**Mean nearest-neighbour distance, Young's modulus and bulk modulus of crystals that contain selenium**

Below are 17 crystals that contain selenium with their mean nearest-neighbour distance, Young's modulus and bulk modulus, calculated with PBEsol using the unnamed code. Unlike the other columns, the mean atomic mass needs no calculation. The formula gives it.

| crystal | structure | mean nearest-neighbour distance (Å) | Young's modulus (GPa) | bulk modulus (GPa) | mean atomic mass (u) |
|---|---|---|---|---|---|
| Pb3SeS2 | P-3m1 | 2.97 | 80.81 | 58 | 127.4 |
| CdPbTeSe | R3m | 2.95 | 58.13 | 56 | 131.5 |
| Sn2SeS | P4/mmm | 2.93 | 80.64 | 58 | 87.1 |
| Bi2Se3 | P-3m1 | 2.89 | 32.68 | 27 | 131.0 |
| Cd2TeSe | P2 | 2.69 | 44.19 | 37 | 107.8 |
| Cd2TeSe | P3m1 | 2.68 | 38.09 | 45 | 107.8 |
| Sc5As4Se | I4/m | 2.68 | 149.28 | 93 | 60.3 |
| GeSe | R3m | 2.66 | 83.82 | 52 | 75.8 |
| HgCdSe2 | Cm | 2.64 | 40.03 | 52 | 117.7 |
| Nb3Se4 | P6_3/m | 2.59 | 126.14 | 85 | 84.9 |
| Hg2SeS | Cm | 2.57 | 39.89 | 55 | 128.1 |
| Zn2CdTe2Se | Cm | 2.54 | 55.14 | 51 | 96.2 |
| MnSe | Cmc2_1 | 2.46 | 30.67 | 52 | 67.0 |
| Zn6TeSe3S2 | P2 | 2.42 | 90.21 | 73 | 68.4 |
| MgAg2SiSe4 | I-42m | 2.41 | 40.70 | 57 | 73.0 |
| Cu2HgGeTeSeS2 | Cm | 2.37 | 64.08 | 67 | 83.9 |
| InCuSeS | Pmm2 | 2.37 | 65.13 | 70 | 72.3 |

The Young's modulus mostly goes up with the bulk modulus. The tendency does not hold for Hg2SeS and Zn2CdTe2Se. With 55 GPa, Hg2SeS has a higher bulk modulus than Zn2CdTe2Se (51 GPa), while its Young's modulus, 39.89 GPa, is lower than that of Zn2CdTe2Se (55.14 GPa). Of all entries, Sc5As4Se has the highest Young's modulus (149.28 GPa) and MnSe the lowest Young's modulus (30.67 GPa).